## Results for crystals of space group Pmm2 that contain sulfur (lattice parameter a and band gap)

The table lists 15 crystals of space group Pmm2 that contain sulfur with their lattice parameter a and band gap. Every value comes from my PBE calculations in SIESTA 5.4.2.

```
crystal  a (Å)  band gap (eV)
Hg4Te3S  4.535          0.000
Zr3HfS8  4.415          0.808
CaS3     4.255          0.000
MgCdSeS  4.242          1.623
Sn2SeS   4.233          0.000
ZnPbSeS  4.161          0.661
ZnCdSeS  4.097          1.018
MgZnSeS  4.059          2.017
MgCuSeS  3.966          0.000
CsYSO    3.792          1.456
BaVSO2   3.770          0.000
InCuSO   3.737          0.000
CsInSO   3.677          0.207
CsAlSO   3.360          0.154
LiNbSO   3.212          0.000
```

Split by whether they contain zinc, the crystals give mean band gaps of 1.232 eV (those 3) and 0.354 eV (the rest). I can't find any clear relation between band gap and lattice parameter a in this table.

The band gaps here are from PBE, which usually gives smaller values than measurements.